# A computational survey of band gaps in crystals of two elements

This table collects PBEsol0 results for the band gaps of 7 crystals of two elements. I performed the calculations with VASP 6.6.1. For the crystal structures, I relied on a prior relaxation performed with LDA. The mean atomic mass is taken from the formula of each crystal and does not come from the computations.

| crystal | band gap (eV) | mean atomic mass (u) |
|---|---|---|
| ZnTe (wurtzite) | 3.03 | 96 |
| SiS2 (I-42d) | 4.40 | 31 |
| K2O (antifluorite) | 4.17 | 31 |
| PbTe (P6_3/mmc) | 2.06 | 167 |
| RuAs2 (Pnnm) | 1.72 | 84 |
| MgTe (wurtzite) | 3.99 | 76 |
| K2Te (antifluorite) | 3.74 | 69 |

- SiS2 shows the largest band gap in the table, 4.40 eV, while RuAs2 shows the smallest, 1.72 eV.
- I observe a tendency for the mean atomic mass to decrease as the band gap increases, with some exceptions.
- An exception: ZnTe has a larger band gap than RuAs2 (3.03 eV against 1.72 eV), yet its mean atomic mass of 96 u is higher than the 84 u of RuAs2.